Shear modulus, density and minimum optical phonon frequency for a set of crystals of space group C2/m

For 9 crystals of space group C2/m, the shear modulus, density and minimum optical phonon frequency were calculated with GFN1-xTB, using tblite, and the results are collected in the following table.

| crystal | shear modulus (GPa) | density (g/cm³) | min. optical phonon at Γ (cm⁻¹) |
|---|---|---|---|
| HfTi3C4 | 130.2 | 7.405 | 153.4 |
| LiAg3I4 | 17.2 | 6.190 | 38.7 |
| Ge4C | 36.7 | 5.209 | 51.3 |
| CrW7 | 132.8 | 16.854 | 99.2 |
| ZrTi6N7 | 112.5 | 6.110 | 126.7 |
| TaW6 | 153.3 | 18.358 | 89.8 |
| NaAg4I5 | 15.5 | 6.192 | 35.5 |
| NbW6 | 143.0 | 16.916 | 86.3 |
| Si5Sn | 37.3 | 3.062 | 46.9 |

If the crystals are compared pairwise, the one with the higher shear modulus mostly also has the higher density. If Si5Sn is compared with NaAg4I5, the tendency is seen to be reversed. The shear modulus of Si5Sn (37.3 GPa) is higher than that of NaAg4I5 (15.5 GPa), whereas its density (3.062 g/cm³) is lower than that of NaAg4I5 (6.192 g/cm³). A similar shear modulus does not guarantee a similar density. For HfTi3C4 and CrW7, the shear modulus is 130.2 GPa and 132.8 GPa, but the density is 7.405 g/cm³ and 16.854 g/cm³. Averaged over the 3 crystals that contain tungsten, the shear modulus comes to 143.0 GPa, against 58.2 GPa for the crystals that do not.